Results for crystals that contain tellurium, formation energy and effective electron mass

For 14 crystals that contain tellurium I computed the formation energy and effective electron mass with PBEsol in SIESTA 5.4.2, and the results are collected in the table below.

```
crystal,structure,formation energy (eV/atom),electron mass (mₑ)
CsRbTeI6,F-43m,-1.14,0.23
Mg3Cd2Te2Se3,R3m,-0.81,0.13
GePb2Te2S,P3m1,-0.33,0.13
Zn3Te2Se,Imm2,-0.37,0.09
Pb5Te4S,I4/mmm,-0.43,0.17
K2Cu2TeSe,P4mm,-0.54,0.12
GaInCdTe4,I-4,-0.32,0.09
Mg4TeSeS2,R3m,-1.20,0.21
Mg2HgTe2Se,Imm2,-0.67,0.12
Be4CdTe4S,Imm2,-0.33,0.35
Mg2Cd2HgTe5,R3m,-0.45,0.08
CdPbTeSe,P3m1,-0.30,0.17
KCuTe,P4/nmm,-0.50,0.13
Zn3TeS2,I-4m2,-0.53,0.14
```

There is no obvious connection between the formation energy and the effective electron mass across these crystals. The effective electron mass is largest for Be4CdTe4S, at 0.35 mₑ, and smallest for Mg2Cd2HgTe5, at 0.08 mₑ.